Computed density of states near the Fermi level, maximum atomic spin moment and degree of spin polarisation near the Fermi level of crystals of three elements

Listed here are 8 crystals of three elements together with their density of states near the Fermi level, maximum atomic spin moment and degree of spin polarisation near the Fermi level. The calculations used LAK as implemented in VASP. The calculations start from structures already relaxed with rev-vdW-DF2. Unlike the other columns, the mean atomic mass needs no calculation beyond the formula.

```
crystal   structure  mean atomic mass (u)  DOS within 0.2 eV of the Fermi level (states/eV per atom)  max. spin moment of an atom (μB)  degree of spin polarisation (%)
TaFeTe4        P2/m                 124.5                                                      0.520                               2.8                            13.00
TaCrTe4        P2/m                 123.9                                                      0.233                               3.0                            16.04
CrFeBr4          Cm                  71.2                                                      0.554                               3.8                            57.60
VPtS4          P2/m                  62.4                                                      0.364                               1.3                            71.80
V2TeSe2         R3m                  77.5                                                      0.853                               2.2                            92.70
Re2Te3Se       P3m1                 139.0                                                      0.340                               1.3                            95.58
ReMoS4        P-6m2                  68.4                                                      0.334                               1.0                            96.99
ReWSe4        P-6m2                 114.3                                                      0.323                               1.1                            99.75
```

Degree of spin polarisation near the Fermi level ranges from 13.00 % for TaFeTe4 up to 99.75 % for ReWSe4. As a rule, the entries with a higher degree of spin polarisation near the Fermi level are those with a smaller maximum atomic spin moment. CrFeBr4 and TaFeTe4 go against this: CrFeBr4 has the higher degree of spin polarisation near the Fermi level of the two (57.60 % against 13.00 %), yet its maximum atomic spin moment is larger, 3.8 μB against 2.8 μB. A mean degree of spin polarisation near the Fermi level of 97.44 % holds for the 3 crystals that contain rhenium, against 50.23 % for the rest.